The table lists the work function and density of states near the Fermi level of 12 films with (11-20) faces that contain nitrogen. All values were calculated with PBEsol in CP2K. The crystal structures were relaxed with PBE beforehand.

```
crystal           crystal structure    film  work function (eV)  DOS within 0.2 eV of the Fermi level (states/eV per atom)
ZrHfTi2N4(11-20)               R-3m   7.8 Å               3.020                                                       0.52
Hf4C3N(11-20)                  R-3m   6.6 Å               3.375                                                       0.33
HfTiCN(11-20)                   R3m   7.9 Å               3.393                                                       0.28
Ta6C2N(11-20)                  P312  10.8 Å               3.730                                                       0.57
ZrHfN2(11-20)                 P-6m2   7.9 Å               3.807                                                       0.54
HfVN2(11-20)                  P-6m2   8.9 Å               3.893                                                       0.56
NbN(11-20)                  WC type   4.4 Å               3.900                                                       0.79
Mo2N(11-20)                    R-3m   4.4 Å               4.059                                                       0.77
TaW2MoN4(11-20)                P3m1   4.3 Å               4.308                                                       0.58
WMoN2(11-20)                   P3m1   8.8 Å               4.361                                                       0.56
TaWN2(11-20)                  P-6m2   5.8 Å               4.566                                                       0.59
VWCN(11-20)                     R3m   9.1 Å               4.626                                                       0.61
```

In most cases, a higher density of states near the Fermi level goes with a larger work function. Compare NbN(11-20) with WMoN2(11-20). The density of states near the Fermi level of NbN(11-20) is higher, at 0.79 states/eV per atom against 0.56 states/eV per atom. But its work function is smaller, at 3.900 eV against 4.361 eV.